Below you will find 8 films with (11-20) faces with their density of states near the Fermi level, surface energy and work function, all of them computed with PBE in GPAW 26.7.0.

| crystal | crystal structure | film | DOS within 0.2 eV of the Fermi level (states/eV per atom) | surface energy (J/m²) | work function (eV) |
|---|---|---|---|---|---|
| NbMoN2(11-20) | P6_3/mmc | 7.3 Å | 0.65 | 2.6 | 3.808 |
| AgSnTeSe(11-20) | R3m | 4.2 Å | 0.60 | 0.2 | 4.918 |
| TiNbN2(11-20) | P3m1 | 8.0 Å | 0.60 | 1.3 | 3.505 |
| CoNiSi2As2(11-20) | R3m | 6.1 Å | 0.60 | 0.7 | 4.772 |
| InAuSn(11-20) | P3m1 | 5.6 Å | 0.59 | 0.5 | 4.115 |
| NbP(11-20) | WC type | 8.3 Å | 0.55 | 2.3 | 4.026 |
| ZrHfC2(11-20) | R-3m | 9.9 Å | 0.32 | 3.4 | 3.353 |
| Ge3C(11-20) | P3m1 | 3.6 Å | 0.17 | 0.3 | 4.323 |

The surface energy and the work function mostly move in opposite directions here: when the surface energy is higher, the work function tends to be smaller. This does not hold for NbMoN2(11-20) and TiNbN2(11-20). Although NbMoN2(11-20) has a higher surface energy, 2.6 J/m² against 1.3 J/m², its work function of 3.808 eV is larger than the 3.505 eV of TiNbN2(11-20). The smallest work function belongs to ZrHfC2(11-20), at 3.353 eV. The largest belongs to AgSnTeSe(11-20), at 4.918 eV. Taking the 3 crystals that contain niobium on their own, their work function averages 3.780 eV, against 4.296 eV for the rest.